For 12 crystals of space group Ima2 I ran PBE calculations in Quantum ESPRESSO. The table shows the resulting band gaps. The average atomic mass is fixed by the formula, so it doesn't depend on the calculations.

| crystal | band gap (eV) | mean atomic mass (u) |
|---|---|---|
| Al2CO | 0.00 | 20 |
| GaAlP2 | 1.59 | 40 |
| FeCoB | 0.00 | 42 |
| Al2GaInAsP3 | 1.22 | 51 |
| AlInP2 | 1.50 | 51 |
| GaInN2 | 0.22 | 53 |
| GeSnN2 | 0.80 | 55 |
| CaZnCd | 0.00 | 73 |
| Sn2TeS3 | 0.00 | 77 |
| Ba2ZnBiP | 0.37 | 116 |
| Ba2ZnBiAs | 0.41 | 125 |
| Ba2ZnBiSb | 0.25 | 134 |

I can't see any clear relation between the band gap and the mean atomic mass in this table.